**Crystals of space group I4/mmm: minimum optical phonon frequency, mean nearest-neighbour distance and elastic constant C11**

The table lists the minimum optical phonon frequency, mean nearest-neighbour distance and elastic constant C11 of 12 crystals of space group I4/mmm. All values were calculated with SevenNet-l3i5 in SevenNet 0.13.0.

```
crystal	min. optical phonon at Γ (cm⁻¹)	mean nearest-neighbour distance (Å)	C11 (GPa)
Al3Mo	169	2.6927	174.4
Mg5Zn2O7	88	2.1330	279.8
CeAl2Ir2	63	2.6273	174.6
Pd2BC2	29	1.7042	299.1
Au2BC2	26	1.7686	183.6
Cd4CBr4	23	2.7019	49.0
Sc4GaN5	-74	2.1725	368.9
TaIn2Ni	-79	2.8688	122.0
TaAl2Ni	-87	2.7184	135.7
YSc2GaN4	-116	2.1838	316.7
TaGa2Ni	-153	2.7207	147.2
Y2AuO4	-203	2.1993	330.1
```

- The highest elastic constant C11 in the table belongs to Sc4GaN5 (368.9 GPa). The lowest elastic constant C11 belongs to Cd4CBr4 (49.0 GPa).
- Mean nearest-neighbour distance and elastic constant C11 mostly run in opposite directions. A larger mean nearest-neighbour distance usually comes with a lower elastic constant C11.
- Y2AuO4 and Au2BC2 go against this trend. The mean nearest-neighbour distance of Y2AuO4 is larger (2.1993 Å against 1.7686 Å). Yet its elastic constant C11 is higher: 330.1 GPa against 183.6 GPa.
- The 3 crystals that contain tantalum have a mean elastic constant C11 of 135.0 GPa. The others have a mean of 241.8 GPa.

The table lists phonon frequencies. A negative value stands for an imaginary frequency. Such a mode shows that the structure is unstable in this form.